**Films with (001) faces that contain silicon and their mean nearest-neighbour distance and surface energy**

The table below gives the mean nearest-neighbour distance and surface energy of 13 films with (001) faces that contain silicon. All values come from MACE-MPA-0 calculations carried out in MACE.

| crystal | crystal structure | film | mean nearest-neighbour distance (Å) | surface energy (J/m²) |
|---|---|---|---|---|
| CoReSi2(001) | P2_1 | 9.3 Å | 2.37 | 2.50 |
| TiSi(001) | Pnma | 7.4 Å | 2.45 | 2.34 |
| NbMnSi2(001) | P2_1 | 9.5 Å | 2.39 | 2.13 |
| ZrSi(001) | Cmcm | 17.0 Å | 2.58 | 1.89 |
| Co2NiSi6(001) | Immm | 5.6 Å | 2.30 | 1.50 |
| TiSiGe(001) | C2/c | 8.6 Å | 2.57 | 1.48 |
| NaScSi2O6(001) | C2/c | 7.7 Å | 1.73 | 1.30 |
| CePtSi2(001) | Cmcm | 4.2 Å | 2.56 | 1.12 |
| CaSi(001) | Cmcm | 11.7 Å | 2.74 | 0.84 |
| CoPtSi2(001) | P2_1 | 4.7 Å | 2.37 | 0.81 |
| BaSi(001) | Cmcm | 8.3 Å | 2.86 | 0.47 |
| PtSiS(001) | P2_13 | 5.8 Å | 2.27 | 0.27 |
| ZrSiSe(001) | P4/nmm | 16.7 Å | 2.72 | 0.23 |

CoReSi2(001) shows the highest surface energy in the table (2.50 J/m²), while ZrSiSe(001) shows the lowest (0.23 J/m²). Knowing the mean nearest-neighbour distance of a crystal in this table tells little about its surface energy.